Computed densities of states near the Fermi level of crystals that contain titanium

Let's look at 10 crystals that contain titanium. We use SIESTA with PBEsol to calculate their densities of states near the Fermi level, and the table sums them up. We take the crystal structures as relaxed beforehand with r2SCAN, and compute everything here on top of them. The formula alone fixes the mean atomic mass, so that column needs no calculation.

```
crystal,structure,DOS within 0.2 eV of the Fermi level (states/eV per atom),mean atomic mass (u)
Ti2Ta3,I4/mmm,1.94,127.72
HfTiNbN3,P3m1,0.38,60.21
ZrHfTi2N4,Pmm2,0.29,52.68
La2TiCoO6,Fm-3m,0.51,48.06
HfTi3N4,R-3m,0.38,47.26
TiNb2CN2,I4/mmm,0.35,45.62
ZrTi3N4,Pm-3m,0.44,36.36
Ti4Si3C,Fmmm,0.54,35.97
TiAl2,Pmmn,0.72,33.94
TiAl6Co,P-6m2,0.42,33.59
```

We find no clear link between density of states near the Fermi level and mean atomic mass across this table. Of all these crystals, ZrHfTi2N4 shows the lowest density of states near the Fermi level at 0.29 states/eV per atom, while Ti2Ta3 reaches 1.94 states/eV per atom, the highest density of states near the Fermi level here.